For 9 crystals of space group P-4m2, the formation energy and density were calculated with PET-MAD-S 1.6+D3(BJ), using UPET 0.3.1, and are listed below. The calculations do not determine the mean atomic mass, which the formula gives.

\begin{tabular}{lrrr}
\hline
crystal & formation energy (eV/atom) & density (g/cm³) & mean atomic mass (u) \\
\hline
GeSiC2 & -0.014 & 4.70 & 31 \\
Ba2Ti2N3F3 & -2.560 & 5.73 & 47 \\
GaIn5N6 & -0.222 & 6.86 & 61 \\
GaIn5P6 & -0.373 & 4.71 & 69 \\
GaIn5As6 & -0.368 & 5.60 & 91 \\
CdHgS2 & -0.559 & 6.17 & 94 \\
In3AuP2Te2 & -0.289 & 6.18 & 107 \\
Cd2TeSe & -0.629 & 5.70 & 108 \\
GaIn5Sb6 & -0.199 & 5.70 & 115 \\
\hline
\end{tabular}

GaIn5N6 shows the highest density in the table, 6.86 g/cm³. The lowest density, 4.70 g/cm³, belongs to GeSiC2. In this set, the density does not follow the mean atomic mass in any clear way.